# Comparing Poisson's ratio and shear modulus in crystals that contain selenium

Using UPET 0.3.1 with PET-OMat-S, the Poisson's ratio and shear modulus were calculated for 14 crystals that contain selenium. The table below shows what came out.

```json
[
  {"crystal": "FeCo3Se8", "structure": "R-3", "Poisson's ratio": 0.239, "shear modulus (GPa)": 69.18},
  {"crystal": "Mg4SnTeSe4", "structure": "R3m", "Poisson's ratio": 0.244, "shear modulus (GPa)": 33.07},
  {"crystal": "Zn4BeSe5", "structure": "I-4m2", "Poisson's ratio": 0.281, "shear modulus (GPa)": 30.28},
  {"crystal": "AlHgSbSe", "structure": "R3m", "Poisson's ratio": 0.291, "shear modulus (GPa)": 20.38},
  {"crystal": "Sn3PbSe4", "structure": "Pm-3m", "Poisson's ratio": 0.293, "shear modulus (GPa)": 22.27},
  {"crystal": "MgZnCd2Se4", "structure": "Amm2", "Poisson's ratio": 0.326, "shear modulus (GPa)": 18.28},
  {"crystal": "MgZnCd2Se4", "structure": "Imm2", "Poisson's ratio": 0.328, "shear modulus (GPa)": 18.01},
  {"crystal": "CsBiP2Se6", "structure": "P2_1", "Poisson's ratio": 0.330, "shear modulus (GPa)": 3.96},
  {"crystal": "Cd5TeSe3S", "structure": "Pm", "Poisson's ratio": 0.342, "shear modulus (GPa)": 15.31},
  {"crystal": "Cd4HgSe4S", "structure": "R3m", "Poisson's ratio": 0.348, "shear modulus (GPa)": 15.28},
  {"crystal": "Mg3HgSe2S2", "structure": "Cm", "Poisson's ratio": 0.348, "shear modulus (GPa)": 16.29},
  {"crystal": "MgCd3SeS3", "structure": "P3m1", "Poisson's ratio": 0.351, "shear modulus (GPa)": 16.91},
  {"crystal": "Sc2FeSe4", "structure": "spinel", "Poisson's ratio": 0.381, "shear modulus (GPa)": 15.70},
  {"crystal": "CoCuTeSe", "structure": "R3m", "Poisson's ratio": 0.388, "shear modulus (GPa)": 20.14}
]
```

The crystal with the highest shear modulus is FeCo3Se8 (69.18 GPa), and the one with the lowest shear modulus is CsBiP2Se6 (3.96 GPa). Comparing any two crystals in the table, the one with the higher shear modulus will usually have the lower Poisson's ratio. This is a general pattern rather than a rule without exceptions. One exception is given by CoCuTeSe and CsBiP2Se6, with values of shear modulus of 20.14 GPa and 3.96 GPa and values of Poisson's ratio of 0.388 and 0.330. Here the crystal with the higher shear modulus, CoCuTeSe, has the higher Poisson's ratio. A second exception appears when we compare MgCd3SeS3 with Cd5TeSe3S. The shear modulus of MgCd3SeS3 is 16.91 GPa, against 15.31 GPa for Cd5TeSe3S, yet its Poisson's ratio of 0.351 is higher than the 0.342 of Cd5TeSe3S.